The table that follows reports the volume per atom and lattice parameter c of 11 crystals of space group Pnnm, each calculated with LDA in GPAW 26.7.0.

<table>
<tr><th>crystal</th><th>volume per atom (Å³)</th><th>c (Å)</th></tr>
<tr><td>FeP2</td><td>12.12</td><td>2.674</td></tr>
<tr><td>CrB4</td><td>7.05</td><td>2.805</td></tr>
<tr><td>OsP2</td><td>14.32</td><td>2.894</td></tr>
<tr><td>RuAs2</td><td>16.25</td><td>2.949</td></tr>
<tr><td>OsSb2</td><td>20.70</td><td>3.176</td></tr>
<tr><td>FeS2</td><td>12.72</td><td>3.322</td></tr>
<tr><td>NiAs2</td><td>15.58</td><td>3.518</td></tr>
<tr><td>RuSe2</td><td>17.59</td><td>3.719</td></tr>
<tr><td>OsSe2</td><td>17.81</td><td>3.767</td></tr>
<tr><td>MnCrTe2</td><td>18.92</td><td>3.846</td></tr>
<tr><td>MnZnTe2</td><td>20.20</td><td>4.161</td></tr>
</table>

Crystals with a larger lattice parameter c tend to have a larger volume per atom as well. An exception is RuSe2: its lattice parameter c is larger than that of OsSb2 (3.719 Å against 3.176 Å), yet its volume per atom is smaller (17.59 Å³ against 20.70 Å³). The same kind of exception also appears for FeS2 and RuAs2, where the larger lattice parameter c belongs to FeS2 (3.322 Å against 2.949 Å) and yet the volume per atom of FeS2 is smaller, at 12.72 Å³ compared with 16.25 Å³ for RuAs2. Of all the entries, MnZnTe2 reaches the largest lattice parameter c, 4.161 Å, whereas FeP2 shows the smallest, 2.674 Å.